I computed substitution energy, distance to the site's neighbours and change in volume per atom for 11 point defects in crystals that contain tantalum with SevenNet-l3i5, using SevenNet. The results are in the table.

| crystal | crystal structure | defect | substitution energy (eV) | mean distance to neighbours (Å) | change in volume (%) |
|---|---|---|---|---|---|
| TaNbO5 | Pm | N-doped, cell of 28 atoms | 5.14 | 1.9736 | 0.563 |
| TaNbC | P3m1 | Mo-doped, cell of 27 atoms | 0.77 | 2.1677 | -0.012 |
| TaVC2 | R-3m | Mo-doped, cell of 28 atoms | 1.35 | 2.2087 | -0.203 |
| TaNbC2 | P4/mmm | Ti-doped, cell of 32 atoms | -1.10 | 2.2119 | -0.647 |
| TaNb2C3 | P2/m | W-doped, cell of 24 atoms | 1.59 | 2.2192 | -0.436 |
| TaNbN2 | Pmm2 | O-doped, cell of 32 atoms | -1.18 | 2.2686 | -0.062 |
| TaN | WC type | O-doped, cell of 36 atoms | -0.94 | 2.2693 | -0.015 |
| TaNb2CN2 | C2 | O-doped, +2.4% biaxial strain in the (100) plane, cell of 24 atoms | -3.38 | 2.2978 | -0.601 |
| GdTaO4 | C2/c | S-doped, cell of 24 atoms | 4.08 | 2.3636 | 6.344 |
| TaWMoP3 | P3m1 | As-doped, cell of 24 atoms | 1.17 | 2.5552 | 0.418 |
| Ta | bcc | Ba-doped, cell of 32 atoms | 5.27 | 3.0027 | 1.793 |

Of all entries, S-doped GdTaO4 has the largest change in volume per atom (6.344 %) and Ti-doped TaNbC2 the smallest (-0.647 %). A larger change in volume per atom tends to go with a higher substitution energy, though not in every case. Compare Mo-doped TaNbC and W-doped TaNb2C3. The change in volume per atom of Mo-doped TaNbC is larger (-0.012 % against -0.436 %), but its substitution energy, 0.77 eV, is lower than that of W-doped TaNb2C3, 1.59 eV. Averaged over the 5 crystals that contain carbon, the change in volume per atom is -0.380 %. For the others it is 1.507 %.

The energies assume neutral defects. Atoms added or removed come from or go to the pure elements.